The table below lists the band gap and birefringence of 7 crystals that contain oxygen, all calculated with PBEsol in the unnamed code.

| crystal | structure | band gap (eV) | birefringence, extraordinary less ordinary index |
|---|---|---|---|
| SiO2 | P3_221 | 5.72 | 0.010 |
| ZnCO3 | R-3c | 3.66 | -0.252 |
| LuScV2O8 | I-4m2 | 2.75 | 0.210 |
| K2TaBiO6 | Fm-3m | 0.66 | 0.000 |
| Sr2LaNbO6 | Fm-3m | 3.09 | 0.000 |
| LiO | P6_3/mmc | 2.20 | 0.315 |
| BaSrZrSnO6 | P4_2/mmc | 4.36 | 0.001 |

No crystal here goes above the band gap of SiO2, which is 5.72 eV, or below that of K2TaBiO6, which is 0.66 eV. We looked for a connection between the band gap and the birefringence in these data, but there is no clear one.

Keep in mind that PBEsol usually gives band gaps smaller than those measured.